The table we put together listed the Poisson's ratio, Young's modulus and density of 12 crystals that contain titanium, all calculated with PET-MAD-S 1.6 in UPET 0.3.1.

| crystal | structure | Poisson's ratio | Young's modulus (GPa) | density (g/cm³) |
|---|---|---|---|---|
| TiTaVWC2 | Pm | 0.305 | 277.1 | 10.851 |
| TiTaAl2 | P4/mmm | 0.334 | 127.7 | 7.193 |
| Ti4AlInN2 | P-6m2 | 0.197 | 250.5 | 5.440 |
| Hf3Ti3CN5 | P2/m | 0.238 | 372.6 | 9.762 |
| Hf2TiSi3 | P-3m1 | 0.333 | 125.7 | 7.570 |
| Ti3VWSi3 | P6_322 | 0.236 | 260.8 | 6.543 |
| Ti3Mo5N8 | Pmm2 | 0.214 | 416.4 | 7.687 |
| PbTiO3 | cubic perovskite | 0.268 | 245.3 | 8.265 |
| TiO2 | fluorite | 0.348 | 248.3 | 4.799 |
| Ti3NbSi4 | Pmmm | 0.321 | 146.8 | 4.893 |
| TiO2 | C2/c | 0.332 | 33.8 | 2.738 |
| Ti2WSi6 | C2/m | 0.195 | 261.0 | 6.024 |

Ti3Mo5N8 stood out with the highest Young's modulus of the set, 416.4 GPa, and TiO2 (C2/c) with the lowest Young's modulus, 33.8 GPa. When we lined up Young's modulus against Poisson's ratio, the crystals with a higher Young's modulus mostly had a lower Poisson's ratio, though not in every case. One exception was TiTaVWC2 against Ti4AlInN2. TiTaVWC2 had the higher Young's modulus (277.1 GPa against 250.5 GPa), yet its Poisson's ratio was higher, 0.305 against 0.197. Likewise, when we put TiO2 (fluorite) next to TiO2 (C2/c), TiO2 (fluorite) had the higher Young's modulus at 248.3 GPa compared with 33.8 GPa, but for Poisson's ratio it was the other way round from what the trend suggested, with 0.348 for TiO2 (fluorite) being higher than 0.332 for TiO2 (C2/c). Among the 3 crystals that contain nitrogen, the average Young's modulus was 346.5 GPa, against 191.8 GPa among all the others.